## Crystals of two elements, calculated formation energy and minimum direct gap

For 8 crystals of two elements, the formation energy and minimum direct gap were calculated with SCAN, using VASP. The values are given in the table below. The values of the mean atomic mass follow directly from the chemical formula and are not calculated results.

\begin{tabular}{lrrr}
\hline
crystal & formation energy (eV/atom) & mean atomic mass (u) & minimum direct gap (eV) \\
\hline
Rb3Bi (Fm-3m) & -0.4133 & 116.35 & 0.576 \\
PtS (P4\_2/mmc) & -0.5947 & 113.57 & 0.899 \\
SrO (rock salt) & -3.0464 & 51.81 & 3.821 \\
MgSe (rock salt) & -1.4298 & 51.64 & 3.436 \\
Si5Ge3 (Cmm2) & 0.0182 & 44.79 & 0.576 \\
Si13Sn (R3) & 0.0418 & 34.56 & 1.658 \\
AlN (zinc blende) & -1.6879 & 20.49 & 4.905 \\
AlN (P6\_3/mmc) & -1.6029 & 20.49 & 4.088 \\
\hline
\end{tabular}

Crystals with a higher formation energy mostly have a smaller minimum direct gap. This does not hold for Si13Sn and Rb3Bi. The formation energy of Si13Sn is higher (0.0418 eV/atom against -0.4133 eV/atom), but its minimum direct gap is larger (1.658 eV against 0.576 eV).